Listed here are 12 crystals of space group P4/mmm that contain carbon together with their elastic constant C13 and bulk modulus, which were computed with PET-MAD-S 1.6 using UPET.

| crystal | C13 (GPa) | bulk modulus (GPa) |
|---|---|---|
| HfMoC2 | 117.44 | 266.6 |
| NbMoC2 | 111.01 | 263.1 |
| TaVCN | 105.97 | 289.3 |
| HfWCN | 93.25 | 267.6 |
| HfNbCN | 91.59 | 249.2 |
| Hf2TaNbC4 | 80.89 | 244.2 |
| Hf3TaC4 | 75.39 | 229.1 |
| TaNbC2 | 67.75 | 236.8 |
| Lu6ZnGeC2 | 47.64 | 103.8 |
| Lu6ZnSnC2 | 44.87 | 97.3 |
| Lu6ZnPbC2 | 42.53 | 92.8 |
| Lu6ZnInC2 | 42.12 | 94.2 |

In general, a higher bulk modulus goes along with a higher elastic constant C13 in this set. TaVCN and HfMoC2 go against this: TaVCN has the higher bulk modulus of the two (289.3 GPa against 266.6 GPa), yet its elastic constant C13 is lower (105.97 GPa against 117.44 GPa).